Maximum zone-centre phonon frequency without LO shift and elastic constant C12 computed for a set of crystals of space group I4/mmm

The table lists the maximum zone-centre phonon frequency without LO shift and elastic constant C12 of 14 crystals of space group I4/mmm, calculated with PET-OMat-S in UPET 0.3.1.

```
crystal     max. phonon at Γ, no LO shift (cm⁻¹)  C12 (GPa)
K2CdCl4                                    233.0          8
Mg3H2Cl4                                  1611.6         19
BaMg4                                      208.7         27
ScFe5Sn2C2                                 672.6         39
TaAl2Ag                                    277.2         72
CoPd2Si6                                   363.9         79
NiAgSn                                     205.0        100
Zr4CN3                                     549.2        112
Ni2Cu2Rh                                   269.2        123
TaAl2Cu                                    310.9        133
ZrHf4N5                                    514.8        213
Ta2VC3                                     747.8        223
Fe2Ni3                                     243.0        234
Pt5B                                       772.8        247
```

Pt5B has the highest elastic constant C12 in the set, 247 GPa, while K2CdCl4 has the lowest elastic constant C12, 8 GPa. The table shows no clear relation between the maximum zone-centre phonon frequency without LO shift and the elastic constant C12.